The table below lists the maximum zone-centre phonon frequency without LO shift, mean nearest-neighbour distance and minimum optical phonon frequency I have calculated so far for 11 crystals of space group Pmmm, using PET-OMat-S in UPET.

\begin{tabular}{lrrr}
\hline
crystal & max. phonon at Γ, no LO shift (cm⁻¹) & mean nearest-neighbour distance (Å) & min. optical phonon at Γ (cm⁻¹) \\
\hline
Ta3As5 & 209.2 & 2.737 & -82.68 \\
Pb6Te3SeS2 & 172.8 & 3.105 & -78.76 \\
Cd2Hg2Te3Se & 120.8 & 2.991 & -58.81 \\
CsNaCd8Bi6 & 114.2 & 3.139 & -51.85 \\
Fe7Co & 256.4 & 2.458 & 70.58 \\
Cr3SnO8 & 774.3 & 1.951 & 91.08 \\
Zn2NiPt & 219.6 & 2.592 & 111.03 \\
Fe2Co3Ni2Pt & 258.1 & 2.501 & 114.15 \\
MnFe2Co & 244.3 & 2.492 & 131.63 \\
Ti2AlGa & 305.2 & 2.807 & 135.16 \\
NbAlB4 & 944.1 & 1.968 & 174.86 \\
\hline
\end{tabular}

NbAlB4 comes out with the highest minimum optical phonon frequency in the table, 174.86 cm⁻¹, while the lowest minimum optical phonon frequency, −82.68 cm⁻¹, belongs to Ta3As5. Broadly, a crystal with a higher maximum zone-centre phonon frequency without LO shift also has a higher minimum optical phonon frequency in these results. The trend does not hold for Ta3As5 and CsNaCd8Bi6. Although the maximum zone-centre phonon frequency without LO shift of Ta3As5 is higher (209.2 cm⁻¹ compared with 114.2 cm⁻¹), its minimum optical phonon frequency of −82.68 cm⁻¹ is lower than the −51.85 cm⁻¹ of CsNaCd8Bi6. Another exception comes from Cr3SnO8 and MnFe2Co. Although Cr3SnO8 has the higher maximum zone-centre phonon frequency without LO shift of the two (774.3 cm⁻¹ versus 244.3 cm⁻¹), its minimum optical phonon frequency (91.08 cm⁻¹) is lower than that of MnFe2Co (131.63 cm⁻¹). In the table of phonon frequencies, I list imaginary frequencies as negative numbers. A negative entry therefore means that the structure is not stable in this form.